This table reports the band gap and effective electron mass of 7 crystals of space group P-43m, calculated with r2SCAN using GPAW 26.7.0. Before these calculations, the structures had been relaxed with PBEsol. As for the mean atomic mass, it is fixed by the formula and does not depend on the calculations.

| crystal | band gap (eV) | mean atomic mass (u) | electron mass (mₑ) |
|---|---|---|---|
| Na7LiS4 | 3.2 | 24.68 | 0.32 |
| Li4Zn4AsP3 | 1.3 | 38.09 | 0.30 |
| Li4Zn4As3P | 1.3 | 45.42 | 0.29 |
| RbK3Na4Te4 | 2.6 | 67.09 | 0.28 |
| Rb3KNa4Te4 | 2.5 | 74.82 | 0.28 |
| Cs4SeS4 | 1.6 | 82.09 | 2.38 |
| CuAg3I4 | 1.6 | 111.84 | 0.19 |

For these entries, knowing the band gap does not allow the mean atomic mass to be judged in any clear way. A mean band gap of 2.8 eV is found for the 3 entries that contain sodium, while the remaining entries give 1.5 eV.